Degree of spin polarisation near the Fermi level, density of states near the Fermi level and net spin moment per atom of crystals of space group P4/mmm

The rows hold 16 crystals of space group P4/mmm. Their degree of spin polarisation near the Fermi level, density of states near the Fermi level and net spin moment per atom are calculated values, obtained with LAK in VASP. The geometries come from an earlier relaxation with PBE. The mean atomic mass is not a calculated result. It follows from the formula.

```
crystal    mean atomic mass (u)  degree of spin polarisation (%)  DOS within 0.2 eV of the Fermi level (states/eV per atom)  net moment per atom (μB)
NdSn2Pb                  147.22                             50.0                                                      0.912                       0.9
FeNiPt2                  126.17                             45.0                                                      0.508                       1.3
Ta2MnFe                  118.17                             63.9                                                      0.520                       0.2
TaFePb2O6                 74.72                             35.0                                                      0.044                       0.5
Nb2MnFe                   74.15                             38.6                                                      0.649                       0.5
TaMn6PtN2                 73.37                              3.8                                                      0.431                       1.8
FePbCO2                   61.41                              3.4                                                      0.128                       0.4
Mn6FePtN2                 60.86                              7.4                                                      0.582                       2.3
Ba2TiTaO6                 59.95                             40.8                                                      0.220                       0.1
LaVSO2                    50.78                             86.4                                                      0.331                       0.4
BaFeCO2                   47.44                             14.9                                                      0.151                       0.4
BeFeNi2                   45.56                             30.9                                                      0.399                       0.9
CaFe2PbO6                 45.50                             91.8                                                      0.106                       0.8
Sr2Ni2O5                  41.40                             86.6                                                      0.608                       0.4
SrFeCO2                   37.49                             23.7                                                      0.177                       0.4
CaFeCO2                   27.99                             38.2                                                      0.187                       0.4
```

- CaFe2PbO6 has the highest degree of spin polarisation near the Fermi level in the table, 91.8 %. FePbCO2 has the lowest degree of spin polarisation near the Fermi level, 3.4 %.
- Across these rows, density of states near the Fermi level and degree of spin polarisation near the Fermi level vary without a clear pattern.
- The mean degree of spin polarisation near the Fermi level is 20.1 % for the 4 crystals that contain carbon, and 48.4 % for the rest.
- Down one group of the periodic table: CaFeCO2 38.2 %, SrFeCO2 23.7 %, BaFeCO2 14.9 %. The degree of spin polarisation near the Fermi level falls at each step.